Table of maximum zone-centre phonon frequency without LO shift and shear modulus for crystals of space group R3m

Listed below are 13 crystals of space group R3m with their maximum zone-centre phonon frequency without LO shift and shear modulus. These are calculated values, obtained with PBEsol in VASP.

| crystal | max. phonon at Γ, no LO shift (cm⁻¹) | shear modulus (GPa) |
|---|---|---|
| ScGaAsP | 332.7 | 9 |
| Cd5TeSeS3 | 286.7 | 15 |
| Mg4HgS5 | 393.6 | 17 |
| MgS | 370.7 | 18 |
| NaBiTeSe | 154.2 | 19 |
| ZnAlSbSe | 344.7 | 27 |
| BeHgS2 | 587.7 | 29 |
| GeSnTeSe | 164.1 | 30 |
| Al2TeC | 685.9 | 32 |
| MgPbSeS | 231.5 | 33 |
| Ga4In3As7 | 262.4 | 33 |
| Ga4InP5 | 381.5 | 47 |
| ScAlO3 | 668.4 | 97 |

At 685.9 cm⁻¹, the maximum zone-centre phonon frequency without LO shift of Al2TeC is the highest in the table. That of NaBiTeSe, at 154.2 cm⁻¹, is the lowest. I see no clear relation between the maximum zone-centre phonon frequency without LO shift and the shear modulus in this table. The 3 crystals that contain aluminium have a mean maximum zone-centre phonon frequency without LO shift of 566.3 cm⁻¹, the others one of 316.5 cm⁻¹.